Here are 6 crystals that contain oxygen. The effective hole mass, density and effective electron mass in each row come from PBEsol+D3(BJ) calculations run in VASP 6.6.1.

```
crystal,structure,hole mass (mₑ),density (g/cm³),electron mass (mₑ)
CO2,Pnma,3.8,1.712,0.78
Ge2N2O,Imm2,1.5,4.573,0.33
Mg3ZnSi2O8,R-3m,1.4,4.105,0.36
SiGeSn2O8,Immm,1.3,6.261,0.23
Al2O3,R-3c,1.0,4.014,0.39
AlSbO3,cubic perovskite,0.3,6.487,0.15
```

Sorting by effective electron mass and sorting by density give the same sequence of crystals, only in reverse. The density ranges from 1.712 g/cm³ for CO2 up to 6.487 g/cm³ for AlSbO3.